We calculated the net spin moments per atom of 9 crystals that contain oxygen. The calculations used HSEsol and were run in the unnamed code. Before these calculations, the structures had been relaxed with PBE. The mean atomic mass column is not computed. It is fixed by the chemical formula. Some of these crystals exist only on paper. The calculations do not show whether all of them can be made.

<table>
<tr><th>crystal</th><th>mean atomic mass (u)</th><th>net moment per atom (μB)</th></tr>
<tr><td>Mg4CuO5 (I4/m)</td><td>24.08</td><td>0.10</td></tr>
<tr><td>VO2 (I4/m)</td><td>27.65</td><td>0.33</td></tr>
<tr><td>VO2 (rutile)</td><td>27.65</td><td>0.33</td></tr>
<tr><td>ScFeO3 (R-3c)</td><td>29.76</td><td>0.20</td></tr>
<tr><td>MgMnRh4O8 (F-43m)</td><td>44.21</td><td>0.36</td></tr>
<tr><td>La2NiSiO6 (P-1)</td><td>46.06</td><td>0.20</td></tr>
<tr><td>GdGa3O6 (C2/m)</td><td>46.24</td><td>0.70</td></tr>
<tr><td>TiTaO4 (I4_1md)</td><td>48.80</td><td>0.17</td></tr>
<tr><td>La4NiS6O (P6_3mc)</td><td>68.56</td><td>0.17</td></tr>
</table>

The mean atomic mass does not follow the net spin moment per atom in any clear way here. The net spin moment per atom ranges from 0.10 μB for Mg4CuO5 to 0.70 μB for GdGa3O6.